For 16 crystals with the rock-salt structure, the table lists Young's modulus and bulk modulus as calculated at the PBEsol level in VASP.

```
crystal  Young's modulus (GPa)  bulk modulus (GPa)
SiSb                     118.8                81.3
MnS                      111.2                61.9
CoS                      123.2               176.2
CoH                      324.7               238.2
CsBr                      14.8                12.6
NdS                      105.8                75.1
InSe                      41.9                59.6
PdTe                      62.7               113.6
SnAs                      92.8                73.8
CsH                       18.2                10.2
PbO                      104.2               101.3
FeO                      133.4               210.6
PdSe                      69.8               130.9
BeO                      406.5               252.7
PdO                       52.2               205.1
SnC                      256.6               148.8
```

Of all entries, BeO shows the highest bulk modulus (252.7 GPa) and CsH the lowest (10.2 GPa). I see a general tendency for Young's modulus and bulk modulus to increase together. SiSb goes against this. Its Young's modulus is higher than that of PdO (118.8 GPa against 52.2 GPa), yet its bulk modulus is lower (81.3 GPa against 205.1 GPa). MnS and PdTe likewise go against the tendency. Although MnS has the higher Young's modulus of the two, at 111.2 GPa versus 62.7 GPa for PdTe, its bulk modulus of 61.9 GPa is lower than that of PdTe, which is 113.6 GPa. Taking only the 4 crystals that contain oxygen, the mean bulk modulus is 192.4 GPa, compared with 98.5 GPa for all other entries.